Table of formation energy, density, volume per atom and effective electron mass for crystals that contain potassium

Below are formation energy, density, volume per atom and effective electron mass for 12 crystals that contain potassium. They come from calculations with LAK, carried out in VASP 6.6.1.

```
crystal,structure,formation energy (eV/atom),density (g/cm³),volume per atom (Å³),electron mass (mₑ)
K4I3Cl,Pm-3m,-1.9064,2.88,41.202,0.36
RbK2AuO,P4/mmm,-0.9867,4.08,30.673,0.38
K4ICl3,Pm-3m,-2.1314,2.36,34.321,0.42
KHF2,I4/mcm,-2.4761,2.54,12.774,0.56
K2CdH4,I4/mmm,-0.2152,2.75,16.776,0.43
KSeCN,Pbcm,-0.4864,2.68,22.284,0.84
K5PS4Cl2,Amm2,-1.5422,1.95,30.160,0.55
KHf2BiO6,I-42m,-2.9657,8.51,13.676,0.47
K2IBr,P4/mmm,-1.9529,2.96,39.955,0.36
K3SbS4,I-43m,-1.1304,2.63,28.946,0.60
KHCl2,I4/mcm,-1.4944,2.04,22.569,0.43
KYZr2O6,Amm2,-3.4857,4.68,14.437,1.30
```

A pair close in volume per atom but not in effective electron mass is KSeCN and KHCl2: volume per atom 22.284 Å³ and 22.569 Å³, effective electron mass 0.84 mₑ and 0.43 mₑ. Broadly, a larger volume per atom comes with a smaller effective electron mass in this table, although the pattern is not strict.

KSeCN and KHf2BiO6 go against this tendency. KSeCN has the larger volume per atom (22.284 Å³ against 13.676 Å³), yet its effective electron mass is larger (0.84 mₑ against 0.47 mₑ). The 3 crystals that contain iodine have a mean effective electron mass of 0.38 mₑ, the others one of 0.62 mₑ.